We calculated band gaps for 11 crystals of three elements. The method was optB88-vdW. The program was Quantum ESPRESSO 7.5. The results are listed below. The structures used here come from an earlier relaxation with PBEsol. Unlike the other columns, the mean atomic mass needs no calculation. It is fixed by the formula.

```
crystal            band gap (eV)  mean atomic mass (u)
AlIn4N5 (C2/m)              0.53                    56
ScInN2 (P3m1)               1.50                    47
Nb4CN3 (Imm2)               0.00                    53
Cd3Te2S (Imm2)              0.47                   104
Mg4ZnO5 (I4/m)              3.46                    24
Sc3In2N5 (I4/mmm)           0.50                    43
Li5BrCl4 (Immm)             5.76                    26
Nb2Mo3N5 (P-6m2)            0.00                    54
ZrHfO4 (P-4m2)              4.33                    56
Rb2SnBr6 (Fm-3m)            1.07                    85
Ti7C2N5 (C2/m)              0.00                    31
```

The 6 crystals that contain nitrogen have a mean band gap of 0.42 eV. The others have a mean of 3.02 eV. The mean atomic mass does not follow the band gap in any clear way here.